The Debye temperature, Young's modulus and minimum direct gap in the following table are calculated values. They were obtained with vdW-DF-cx in SIESTA for 8 crystals that contain tin.

| crystal | structure | elastic Debye temperature (K) | Young's modulus (GPa) | minimum direct gap (eV) |
|---|---|---|---|---|
| CsSnI3 | cubic perovskite | 130.85 | 23.10 | 0.302 |
| Si3Sn | P-4m2 | 406.01 | 109.82 | 0.487 |
| CsSnBr3 | cubic perovskite | 152.02 | 26.00 | 0.516 |
| HfSnC2 | P-4m2 | 315.88 | 126.30 | 0.798 |
| OsSnSe | Pmn2_1 | 339.19 | 205.91 | 0.806 |
| CsSnCl3 | cubic perovskite | 186.36 | 29.83 | 0.874 |
| KLaSn2O6 | P4/mmm | 511.24 | 212.75 | 1.318 |
| SiSnC2 | P-4m2 | 652.74 | 284.82 | 2.026 |

The Debye temperature and the Young's modulus tend to move together in this table, although not every pair of crystals follows the pattern. Not every pair fits. Take Si3Sn (Debye temperature 406.01 K, Young's modulus 109.82 GPa) and HfSnC2 (Debye temperature 315.88 K, Young's modulus 126.30 GPa): Si3Sn has the higher Debye temperature, yet its Young's modulus is lower. The series CsSnCl3 186.36 K, CsSnBr3 152.02 K, CsSnI3 130.85 K replaces one element by the next one down its group, and each replacement lowers the Debye temperature. The Debye temperature ranges from 130.85 K for CsSnI3 to 652.74 K for SiSnC2. On average, the Debye temperature is 156.41 K for the 3 crystals that contain caesium. For the remaining crystals it is 445.01 K.